The table lists the density and volume per atom of 9 crystals of space group Cm, as calculated with PBEsol in VASP 6.6.1. Unlike the other columns, the mean atomic mass is derived directly from the formula rather than calculated.

```
crystal      density (g/cm³)  mean atomic mass (u)  volume per atom (Å³)
NiRh2Te4               8.800                110.70                  20.9
AlGaIn3Sb5             5.406                105.00                  32.2
Ge4SnTe5               6.410                104.72                  27.1
AlGa4Sb4As             5.247                 86.78                  27.5
In2PN                  5.708                 68.66                  20.0
Ga6AsP5                4.375                 54.01                  20.5
AlIn2PN2               5.213                 52.60                  16.8
HfTi2Nb3C5N            8.056                 52.25                  10.8
AlGaPN                 3.931                 35.42                  15.0
```

As a rule, crystals whose volume per atom is larger also have a higher mean atomic mass. An exception is formed by AlGa4Sb4As and NiRh2Te4: AlGa4Sb4As has the larger volume per atom (27.5 Å³ against 20.9 Å³), yet its mean atomic mass is lower (86.78 u against 110.70 u). Averaged over the 4 crystals that contain nitrogen, the volume per atom is 15.7 Å³, compared with 25.6 Å³ for the rest of the table. NiRh2Te4 and Ga6AsP5 are nearly alike in volume per atom (20.9 Å³ and 20.5 Å³) yet differ clearly in mean atomic mass (110.70 u and 54.01 u). Among the crystals listed, AlGaIn3Sb5 has the largest volume per atom, at 32.2 Å³, and HfTi2Nb3C5N the smallest, at 10.8 Å³.